# Band gap and density of crystals that contain hydrogen

For each of 8 crystals that contain hydrogen the table gives band gap and density from LDA calculations run in VASP 6.6.1.

| crystal | band gap (eV) | density (g/cm³) |
|---|---|---|
| LiH (rock salt) | 2.5 | 0.9 |
| RbCaH3 (cubic perovskite) | 2.8 | 2.5 |
| RbH (rock salt) | 2.4 | 3.0 |
| TiH2 (I4/mmm) | 0.0 | 4.0 |
| TiH (rock salt) | 0.0 | 4.7 |
| SrHI (P4/nmm) | 1.9 | 5.1 |
| NbH2 (fluorite) | 0.0 | 7.0 |
| HfH2 (I4/mmm) | 0.0 | 12.0 |

On the whole, the density is lower for crystals whose band gap is larger. The tendency fails for SrHI compared with TiH2. Its band gap is larger (1.9 eV against 0.0 eV), but its density is higher (5.1 g/cm³ against 4.0 g/cm³).